### Work function and mean nearest-neighbour distance computed for a set of films that contain silicon

The table lists work function and mean nearest-neighbour distance for 10 films that contain silicon, calculated with r2SCAN in the unnamed code.

```
crystal          crystal structure                     film  work function (eV)  mean nearest-neighbour distance (Å)
Al2Ni9Si16(311)                  –  15 Å, Al at the surface               4.787                                 2.28
NiSi2(311)                fluorite                    9.8 Å               5.056                                 2.29
Ni9Si16Ge2(311)                  –  15 Å, Ge at the surface               4.761                                 2.29
Ni9Si16Sn2(311)                  –  15 Å, Sn at the surface               4.404                                 2.29
PtSi(110)                     Pnma                    4.5 Å               5.064                                 2.34
TiSi(110)                     Pnma                    9.5 Å               4.050                                 2.45
ThOsSi3(100)                  I4mm                   10.5 Å               4.130                                 2.50
WMoSi2Ge2(010)                Amm2                    9.2 Å               4.323                                 2.53
ThAu2Si2(100)               I4/mmm                    8.6 Å               4.374                                 2.61
BaPtSi3(100)                  I4mm                    4.4 Å               3.414                                 2.62
```

- There is a general tendency for a larger mean nearest-neighbour distance to go with a smaller work function.
- The tendency does not hold for ThAu2Si2(100) and TiSi(110). Although the mean nearest-neighbour distance of ThAu2Si2(100) is larger (2.61 Å compared with 2.45 Å), its work function of 4.374 eV is larger than the 4.050 eV of TiSi(110).
- The same kind of deviation appears for PtSi(110) and Al2Ni9Si16(311). With 2.34 Å, PtSi(110) has the larger mean nearest-neighbour distance of the two (against 2.28 Å for Al2Ni9Si16(311)), and yet its work function of 5.064 eV is larger than the value of 4.787 eV for Al2Ni9Si16(311).
- The work function ranges from 3.414 eV for BaPtSi3(100) to 5.064 eV for PtSi(110).
- Among the 4 crystals that contain nickel, the work function averages 4.752 eV. For the remaining crystals, the average is 4.226 eV.